Data set on films with (001) faces, with work function, mean nearest-neighbour distance and surface energy

The table lists work function, mean nearest-neighbour distance and surface energy for 14 films with (001) faces, all calculated with r2SCAN+SOC in the unnamed code.

| crystal | crystal structure | film | work function (eV) | mean nearest-neighbour distance (Å) | surface energy (J/m²) |
|---|---|---|---|---|---|
| Nb2W(001) | I4/mmm | 14.6 Å | 3.9 | 2.760 | 2.61 |
| ThB12(001) | Fm-3m | 3.8 Å | 5.0 | 1.725 | 3.39 |
| Ta4NbC4(001) | I4/m | 4.4 Å | 3.5 | 2.148 | 2.10 |
| Pd(001) | fcc | 7.8 Å | 5.1 | 2.745 | 1.75 |
| Hf2TiCN2(001) | I4/mmm | 6.9 Å | 2.2 | 2.174 | 1.21 |
| CaRu4Sn6(001) | I-42m | 9.8 Å | 4.7 | 2.669 | 1.47 |
| HfTi4N4(001) | I4/m | 6.3 Å | 2.6 | 2.057 | 1.58 |
| Cu3Sn(001) | Pmmn | 14.3 Å | 4.6 | 2.592 | 0.89 |
| HfTa2C3(001) | I4/mmm | 20.2 Å | 3.5 | 2.201 | 1.75 |
| InTe(001) | rock salt | 12.6 Å | 4.4 | 3.041 | 0.22 |
| ZrN(001) | rock salt | 18.2 Å | 2.1 | 2.257 | 1.55 |
| Nb(001) | bcc | 14.7 Å | 3.5 | 2.802 | 2.44 |
| Pt(001) | fcc | 7.9 Å | 5.6 | 2.743 | 2.08 |
| HfC(001) | rock salt | 9.3 Å | 3.9 | 2.270 | 1.90 |

In this set, surface energy and work function appeared unrelated. The 3 crystals that contain niobium had a mean surface energy of 2.38 J/m², the others one of 1.62 J/m².